### Calculated distance to the site's neighbours and change in volume per atom for point defects in crystals that contain sulfur

SevenNet-l3i5+D3(BJ) calculations in SevenNet supply the distance to the site's neighbours and change in volume per atom for the 9 point defects in crystals that contain sulfur of this table.

| crystal | crystal structure | defect | mean distance to neighbours (Å) | change in volume (%) |
|---|---|---|---|---|
| Zn2SeS | R3m | P-doped, cell of 28 atoms | 2.299 | -0.7 |
| WMo3Se5S3 | P3m1 | 6.67% As | 2.543 | -0.2 |
| PtSeS | P3m1 | Al-doped, cell of 24 atoms | 2.511 | 0.1 |
| MoS2 | P6_3/mmc | Br-doped, +0.75% biaxial strain in the (0001) plane, cell of 24 atoms | 2.572 | 0.9 |
| Cu2ZnSnS4 | I-42m | Mn-doped, cell of 32 atoms | 2.364 | 1.3 |
| Sb4S4I3Br | Pm | Cl-doped, cell of 24 atoms | 2.793 | 1.5 |
| HgS | zinc blende | 6.25% Pb | 2.792 | 1.7 |
| Mo2Se3S | P3m1 | I-doped, cell of 36 atoms | 2.703 | 2.6 |
| Ga3InSe3S | P3m1 | 16.7% Cd | 2.617 | 3.2 |

In most cases, a crystal with a larger distance to the site's neighbours also has a larger change in volume per atom. Cl-doped Sb4S4I3Br has a larger distance to the site's neighbours than Ga3InSe3S with 16.7% Cd (2.793 Å against 2.617 Å). Its change in volume per atom, at 1.5 %, is nevertheless smaller than the 3.2 % of Ga3InSe3S with 16.7% Cd. The largest distance to the site's neighbours is found for Cl-doped Sb4S4I3Br and the smallest for P-doped Zn2SeS, with 2.793 Å and 2.299 Å.